Results for crystals of space group Cmcm: effective electron mass and minimum optical phonon frequency

The table lists effective electron mass and minimum optical phonon frequency for 12 crystals of space group Cmcm, calculated with PBEsol in the unnamed plane-wave code.

```
crystal   electron mass (mₑ)  min. optical phonon at Γ (cm⁻¹)
Hf3N2O3                 0.87                             86.9
Si                      0.30                             54.8
CsY2CuS4                0.68                             52.3
ThRbCuS3                0.96                             41.8
BaLuIO2                 0.34                             31.8
CrAg2O4                 1.37                             30.1
KAg2I3                  0.25                             21.1
RbAg2I3                 0.25                             18.9
CsAg2I3                 0.26                             16.8
Rb2PbO3                 0.42                            -73.3
K2PbO3                  0.45                           -102.6
BaPIO2                  1.05                           -204.5
```

Across these entries the minimum optical phonon frequency and the effective electron mass vary without a clear pattern between them. Where the table gives a negative frequency, the mode is imaginary. This form of the structure is thus not stable.